### Shear modulus and maximum zone-centre phonon frequency without LO shift in a set of crystals of space group Pmm2

We calculated the shear modulus and maximum zone-centre phonon frequency without LO shift of 13 crystals of space group Pmm2 with SevenNet-l3i5, using SevenNet, and the results are collected in the table.

```
crystal      shear modulus (GPa)  max. phonon at Γ, no LO shift (cm⁻¹)
InCdAg2                        7                                   130
CuAg2Sb                        7                                   138
Cu3Pt3SnSb                    14                                   180
InCuAg2                       14                                   160
Ga2Cd3Pt3                     15                                   278
Zn2Cd2TeSe3                   17                                   193
NiCu5Sn2                      26                                   225
ZnCu3O4                       32                                   533
ZrNi6Mo                       42                                   258
Mg3Mn2Cd3O8                   56                                   500
Co3RhRu4                      74                                   297
RhRu11                        81                                   236
TaMoC2                       151                                   550
```

No crystal in the table exceeds TaMoC2 in maximum zone-centre phonon frequency without LO shift, which reaches 550 cm⁻¹ there, and none falls below InCdAg2, at 130 cm⁻¹. If we compare the shear modulus with the maximum zone-centre phonon frequency without LO shift, we find that the two rise together for the most part. The tendency does not always hold. For RhRu11 the shear modulus is 81 GPa, for ZnCu3O4 it is 32 GPa. The maximum zone-centre phonon frequency without LO shift of RhRu11 is 236 cm⁻¹, which is lower than the 533 cm⁻¹ of ZnCu3O4. NiCu5Sn2 and Ga2Cd3Pt3 also fail to follow the pattern. The values 26 GPa and 15 GPa give NiCu5Sn2 the higher shear modulus, but NiCu5Sn2 reaches a maximum zone-centre phonon frequency without LO shift of 225 cm⁻¹, which is lower than the 278 cm⁻¹ of Ga2Cd3Pt3. The 3 crystals that contain silver have a mean maximum zone-centre phonon frequency without LO shift of 143 cm⁻¹, the others one of 325 cm⁻¹.